The table below lists the transverse speed of sound and elastic constant C11 of 16 crystals of three elements. All values were calculated with PBEsol in VASP 6.6.1.

```
crystal            transverse speed of sound (km/s)  C11 (GPa)
Mg3PbSe4 (P-43m)                              1.034      51.23
ZnCO3 (R-3c)                                  3.524     258.08
LiAgCl2 (R3m)                                 1.151      32.25
GeSn3O8 (R-3)                                 3.898     386.22
BiVO4 (I4_1/a)                                2.629     210.60
Ga2InSb3 (I-4m2)                              2.146      86.06
AgAsN2 (I-42d)                                2.522     196.53
B4SbP3 (P-43m)                                5.658     289.44
Lu3PbC (Pm-3m)                                2.440     201.86
Li2NiH4 (I4/mmm)                              2.698     101.16
Al3RhIr2 (P4/mmm)                             3.166     373.15
CdHg3Te4 (P-43m)                              1.371      52.59
Li2AlRh (F-43m)                               2.967     116.45
Sc2Ni3S2 (R-3m)                               3.053     174.98
B4AsP3 (I-42m)                                6.499     327.90
Hf2TiC3 (I4/mmm)                              4.193     499.00
```

In general, the elastic constant C11 tends to be higher where the transverse speed of sound is higher. A counterexample is provided by Li2NiH4 and Lu3PbC. With a transverse speed of sound of 2.698 km/s, Li2NiH4 exceeds the 2.440 km/s of Lu3PbC in this respect, yet its elastic constant C11 is lower: 101.16 GPa, as opposed to 201.86 GPa for Lu3PbC.